### Elemental crystals: volume per atom and density from calculation

The values in the table are the volume per atom and density of 8 elemental crystals, each calculated with PBE+D4 in VASP.

| crystal | volume per atom (Å³) | density (g/cm³) |
|---|---|---|
| Bi (bcc) | 30.17 | 11.5 |
| Sb (bcc) | 26.25 | 7.7 |
| Zn (fcc) | 14.49 | 7.5 |
| Ge (P6/mmm) | 18.51 | 6.5 |
| V (bcc) | 13.20 | 6.4 |
| I (Fmmm) | 37.08 | 5.7 |
| Se (R-3) | 25.00 | 5.2 |
| Ti (fcc) | 17.01 | 4.7 |

In this table, the volume per atom and the density showed no clear relation to each other. The rule behind every density here was simple. Mean atomic mass in u, divided by volume per atom in Å³, then multiplied by 1.6605, gave the density in g/cm³. No crystal in the table exceeded the density of Bi, which came to 11.5 g/cm³, and none fell below the 4.7 g/cm³ of Ti.